Crystals that contain aluminium: computed formation energy and Young's modulus

The table below lists the formation energy and Young's modulus of 9 crystals that contain aluminium, calculated with WC in SIESTA.

```
crystal	structure	formation energy (eV/atom)	Young's modulus (GPa)
Al3Sn	Cmmm	0.16	25.97
TaNbAl2O8	Cm	-2.97	206.75
AlSb	Pa-3	-0.06	77.89
MgAl3	Cmmm	0.01	89.57
AlInS3	R3c	-0.89	102.73
AlAgTe2	I-42d	-0.25	42.45
AlAs	zinc blende	-0.48	99.65
Al2SbAs	P3m1	-0.27	81.66
GaAlSb2	P3m1	-0.12	73.90
```

The highest formation energy in the table is found for Al3Sn (0.16 eV/atom), and the lowest formation energy for TaNbAl2O8 (-2.97 eV/atom). Where a crystal has a higher formation energy than another, its Young's modulus is in most cases lower. A counterexample is given by MgAl3 and AlAgTe2. Although MgAl3 has the higher formation energy (0.01 eV/atom against -0.25 eV/atom), a higher Young's modulus is obtained for it (89.57 GPa against 42.45 GPa).